# Films with (110) faces: electron affinity, band gap and ionisation energy

For 7 films with (110) faces we calculated the electron affinity, band gap and ionisation energy with LDA, using VASP 6.6.1. The results are collected in the table below. The structures were not relaxed in this step but had already been optimised with PBE.

```
crystal	crystal structure	film	electron affinity (eV)	band gap (eV)	ionisation energy (eV)
Si3GeC2(110)	C222_1	9.1 Å	4.369	0.5	4.84
AlBAs2(110)	C2/m	3.5 Å	4.841	0.2	5.06
GaP(110)	zinc blende	7.8 Å	4.380	1.2	5.55
AlAs(110)	zinc blende	8.1 Å	4.456	1.1	5.56
AlN(110)	zinc blende	15.6 Å	3.250	2.7	5.95
GeSe2(110)	I-42d	12.8 Å	4.926	1.4	6.30
BN(110)	zinc blende	5.1 Å	4.342	2.4	6.77
```

A higher ionisation energy is, on the whole, accompanied by a larger band gap. This tendency is not without exceptions. AlBAs2(110) has a higher ionisation energy than Si3GeC2(110) (5.06 eV against 4.84 eV), yet its band gap is smaller (0.2 eV against 0.5 eV). Of the crystals considered, BN(110) has the highest ionisation energy, at 6.77 eV, whereas Si3GeC2(110), at 4.84 eV, has the lowest.